Computed lattice parameter a, elastic constant C44 and transverse speed of sound of selected crystals of space group Fm-3m

Listed here are 9 crystals of space group Fm-3m together with their lattice parameter a, elastic constant C44 and transverse speed of sound. The values come from HSE06 calculations run in VASP 6.6.1.

| crystal | a (Å) | C44 (GPa) | transverse speed of sound (km/s) |
|---|---|---|---|
| Cs2PtCl6 | 10.4864 | 5.98 | 1.18 |
| Rb2PtCl6 | 10.1313 | 7.46 | 1.33 |
| K2PtCl6 | 9.9219 | 8.38 | 1.49 |
| Ba2TiPbO6 | 8.2356 | 92.58 | 3.50 |
| Sr2YFeO6 | 8.0272 | 53.60 | 3.67 |
| Sr2LuFeO6 | 7.9798 | 64.50 | 3.51 |
| NbAlPb2O6 | 7.8268 | 117.79 | 3.36 |
| Sr2NbAlO6 | 7.7725 | 130.45 | 4.58 |
| Ca2NbAlO6 | 7.6558 | 113.83 | 5.09 |

In most cases, a crystal whose elastic constant C44 is higher has a smaller lattice parameter a. Compare Ba2TiPbO6 with Sr2YFeO6: the elastic constant C44 is 92.58 GPa for Ba2TiPbO6 and 53.60 GPa for Sr2YFeO6, so Ba2TiPbO6 has the higher elastic constant C44. Its lattice parameter a, however, is larger, 8.2356 Å against 8.0272 Å. Of all entries, Cs2PtCl6 shows the lowest elastic constant C44, 5.98 GPa, while Sr2NbAlO6 shows the highest, 130.45 GPa.